# Lattice parameter b, formation energy and volume per atom of crystals of space group Immm that contain scandium

The table holds calculated lattice parameter b, formation energy and volume per atom. It covers 17 crystals of space group Immm that contain scandium. The calculations used PBEsol in Quantum ESPRESSO. The mass column needs no calculation. The formula fixes it.

| crystal | b (Å) | mean atomic mass (u) | formation energy (eV/atom) | volume per atom (Å³) |
|---|---|---|---|---|
| Sc2TaNbO8 | 6.64 | 41.0 | −3.18 | 11.765 |
| La2ScS3 | 5.66 | 69.8 | −2.10 | 22.031 |
| LaSc2S3 | 5.47 | 54.2 | −2.01 | 19.597 |
| Y2Sc3N5 | 4.65 | 38.3 | −1.97 | 12.424 |
| Y2ScN3 | 4.75 | 44.1 | −1.90 | 13.282 |
| Sc2AlN3 | 4.41 | 26.5 | −1.78 | 10.288 |
| Sc2TeS2 | 5.05 | 56.3 | −1.72 | 24.062 |
| ScAl2N3 | 4.29 | 23.5 | −1.52 | 9.348 |
| Y2Sc2InN5 | 4.67 | 45.3 | −1.51 | 12.741 |
| Sc2InN3 | 4.53 | 41.1 | −1.32 | 11.607 |
| Sc2BN3 | 4.60 | 23.8 | −0.88 | 9.544 |
| ScGa2N3 | 4.41 | 37.7 | −0.78 | 10.057 |
| YScB4 | 5.55 | 29.5 | −0.72 | 10.874 |
| ScIn2N3 | 4.63 | 52.8 | −0.57 | 12.085 |
| Sc3CoC4 | 4.29 | 30.2 | −0.54 | 10.765 |
| LiSc3 | 4.97 | 35.5 | 0.12 | 21.791 |
| Li3Sc | 5.17 | 16.4 | 0.19 | 20.207 |

As a rule, the lattice parameter b is larger where the volume per atom is larger. The rule is not strict. An exception: LiSc3 has a larger volume per atom than Sc2TaNbO8 (21.791 Å³ against 11.765 Å³). Its lattice parameter b is smaller all the same (4.97 Å against 6.64 Å).